## Table of maximum shift of a host atom, outward shift of the neighbours and defect formation energy for point defects in crystals that contain arsenic

This table holds the maximum shift of a host atom, outward shift of the neighbours and defect formation energy that I calculated for 13 point defects in crystals that contain arsenic. The calculations were done with SevenNet-0 in SevenNet 0.13.0.

| crystal | crystal structure | defect | max. shift of a host atom (Å) | mean outward shift of neighbours (Å) | defect formation energy (eV) |
|---|---|---|---|---|---|
| In3SbAsP | Pm | As vacancy (site 2 of 2), cell of 23 atoms | 0.989 | -0.39 | 1.587 |
| GaInAsP | R3m | P vacancy, cell of 27 atoms | 0.449 | -0.38 | 1.671 |
| Ga2In3As5 | R3m | In vacancy (site 2 of 3), cell of 29 atoms | 0.362 | -0.36 | 1.900 |
| Al4In2As3P3 | Cm | As vacancy (next to 3 Al and 1 In), cell of 35 atoms | 1.208 | -0.32 | 2.823 |
| AlGa2SbAs2 | Cm | Ga vacancy (site 3 of 4), cell of 23 atoms | 0.420 | -0.23 | 1.820 |
| CsCd4As3 | R-3m | As vacancy (4-fold site), cell of 31 atoms | 1.723 | -0.21 | 0.823 |
| Ga2SbAs | R3m | As-on-Sb antisite, cell of 28 atoms | 0.143 | -0.13 | -0.452 |
| GaIn3As4 | Cm | As-on-In antisite (site 3 of 3), cell of 32 atoms | 0.133 | -0.11 | 1.015 |
| AlGaInAs3 | Cm | Al-on-Ga antisite (site 2 of 2), cell of 24 atoms | 0.015 | -0.01 | -0.316 |
| In2AsP | R3m | As-on-P antisite, cell of 28 atoms | 0.073 | 0.07 | -0.022 |
| In5Sb2AsP2 | R3m | Sb-on-In antisite (next to 3 P and 1 Sb), cell of 30 atoms | 0.094 | 0.08 | 0.787 |
| Al8SbAs7 | Pm | Al-on-As antisite (site 6 of 7), cell of 32 atoms | 0.090 | 0.08 | 2.289 |
| Al2InAs2P | Imm2 | Al-on-As antisite (next to 4 Al), cell of 30 atoms | 0.119 | 0.11 | 2.347 |

The largest value of maximum shift of a host atom in this set, 1.723 Å, is that of the As vacancy in CsCd4As3. The smallest, 0.015 Å, is that of the Al-on-Ga antisite in AlGaInAs3. On the whole, a larger outward shift of the neighbours goes with a smaller maximum shift of a host atom in this table. This does not hold for the Al-on-As antisite in Al2InAs2P and the Al-on-Ga antisite in AlGaInAs3. Although the Al-on-As antisite in Al2InAs2P has the larger outward shift of the neighbours (0.11 Å against -0.01 Å), its maximum shift of a host atom of 0.119 Å is larger than that of the Al-on-Ga antisite in AlGaInAs3, 0.015 Å. The pure elements serve as the source and sink of exchanged atoms, and the defects are neutral.